Computed lattice parameter a, band gap and density for a set of crystals of space group I-42d that contain arsenic

This table gives lattice parameter a, band gap and density for 14 crystals of space group I-42d that contain arsenic. The values are not measured. They were calculated with PBEsol, using Quantum ESPRESSO. The mean atomic mass in the table is not a result of the calculations. It follows directly from the chemical formula.

<table>
<tr><th>crystal</th><th>a (Å)</th><th>mean atomic mass (u)</th><th>band gap (eV)</th><th>density (g/cm³)</th></tr>
<tr><td>GeSnAs2</td><td>6.92</td><td>85</td><td>0.000</td><td>5.914</td></tr>
<tr><td>GaInAs2</td><td>5.88</td><td>84</td><td>0.000</td><td>5.489</td></tr>
<tr><td>CdSnAs2</td><td>6.10</td><td>95</td><td>0.000</td><td>5.680</td></tr>
<tr><td>ZnSnAs2</td><td>5.84</td><td>83</td><td>0.000</td><td>5.529</td></tr>
<tr><td>BSi2As</td><td>5.08</td><td>35</td><td>0.000</td><td>3.647</td></tr>
<tr><td>ZnGeAs2</td><td>5.66</td><td>72</td><td>0.151</td><td>5.337</td></tr>
<tr><td>MgSnAs2</td><td>6.09</td><td>73</td><td>0.473</td><td>4.412</td></tr>
<tr><td>BeGeAs2</td><td>5.39</td><td>58</td><td>0.536</td><td>4.892</td></tr>
<tr><td>MgGeAs2</td><td>5.97</td><td>62</td><td>0.670</td><td>4.153</td></tr>
<tr><td>AlInAs2</td><td>5.88</td><td>73</td><td>0.711</td><td>4.782</td></tr>
<tr><td>GaBAs2</td><td>5.26</td><td>58</td><td>0.761</td><td>5.432</td></tr>
<tr><td>BeSiAs2</td><td>5.32</td><td>47</td><td>0.899</td><td>4.122</td></tr>
<tr><td>ZnSiAs2</td><td>5.59</td><td>61</td><td>1.028</td><td>4.729</td></tr>
<tr><td>MgSiAs2</td><td>5.94</td><td>51</td><td>1.061</td><td>3.590</td></tr>
</table>

In general, the lattice parameter a is larger where the mean atomic mass is higher, although there are exceptions. The tendency does not hold for ZnSnAs2 and MgGeAs2. For ZnSnAs2, the mean atomic mass is 83 u and the lattice parameter a is 5.84 Å. For MgGeAs2, they are 62 u and 5.97 Å. So ZnSnAs2 has the higher mean atomic mass but the smaller lattice parameter a. The series MgSiAs2 5.94 Å, MgGeAs2 5.97 Å, MgSnAs2 6.09 Å differs in one element only, which moves down a group of the periodic table. Along the series the lattice parameter a increases at every step.